## Computed density, shear modulus, lattice parameter a and formation energy for crystals with the rock-salt structure

For 12 crystals with the rock-salt structure, the table gives the density, shear modulus, lattice parameter a and formation energy as PET-OMAD-S calculations in UPET 0.3.1 yield them.

```
crystal	density (g/cm³)	shear modulus (GPa)	a (Å)	formation energy (eV/atom)
SiC	4.049	283	4.037	0.39
ScN	4.396	162	4.466	-2.11
TaC	14.642	156	4.440	-0.69
ZnSe	6.547	37	5.271	-0.42
YBi	8.159	33	6.236	-0.97
PdTe	9.251	28	5.518	-0.26
ZnTe	7.068	22	5.660	-0.17
YTe	6.432	22	6.069	-1.40
CdTe	7.403	21	5.994	-0.26
AlSb	5.363	19	5.690	0.03
HgTe	10.096	16	5.999	-0.07
CsBr	3.806	6	7.188	-1.89
```

The shear modulus ranges from 6 GPa for CsBr to 283 GPa for SiC. Crystals with a larger lattice parameter a tend to have a lower shear modulus.

YBi and AlSb run against this trend: YBi has the larger lattice parameter a (6.236 Å against 5.690 Å), yet its shear modulus is higher, 33 GPa against 19 GPa. The shear modulus drops step by step as one element descends its group: ZnTe 22 GPa, CdTe 21 GPa, HgTe 16 GPa.